### Density and formation energy calculated for crystals of two elements

The following table contains calculated values of density and formation energy for 10 crystals of two elements. The calculations were carried out in VASP 6.6.1 with SCAN+rVV10. No calculation is needed for the mean atomic mass, since it follows from the formula of each crystal.

```
crystal  structure  density (g/cm³)  formation energy (eV/atom)  mean atomic mass (u)
SiF3         Fm-3m             2.45                       -2.74                 21.27
Al5Ag       P4/mmm             4.19                       -0.03                 40.46
TiN          Pm-3m             4.45                       -0.93                 30.94
Ta2S5         Cmmm             5.14                       -0.73                 74.60
CoSi2     fluorite             5.15                       -0.43                 38.37
CdS         P3_221             5.61                       -0.71                 72.23
HgS       wurtzite             7.58                       -0.19                116.33
Cu5Ag       P4/mmm             9.66                        0.06                 70.93
PbO           Pbcm             9.78                       -1.21                111.60
CuAg          R-3m             9.99                        0.13                 85.71
```

- Of all crystals in the table, CuAg has the highest density, 9.99 g/cm³, while SiF3 has the lowest density, 2.45 g/cm³.
- A higher density mostly goes with a higher mean atomic mass in this table, but not in every case.
- The trend does not hold everywhere. Compared with Ta2S5, Cu5Ag has a higher density (9.66 g/cm³ against 5.14 g/cm³), but its mean atomic mass is lower (70.93 u against 74.60 u).
- The lower density of Ta2S5 may seem surprising, since its atoms are heavier than those of Cu5Ag. The reason is that each atom occupies more space, 24.1 Å³ against 12.2 Å³.
- Clearly different values of mean atomic mass are obtained for Cu5Ag (70.93 u) and PbO (111.60 u), even though their density is nearly the same (9.66 g/cm³ and 9.78 g/cm³).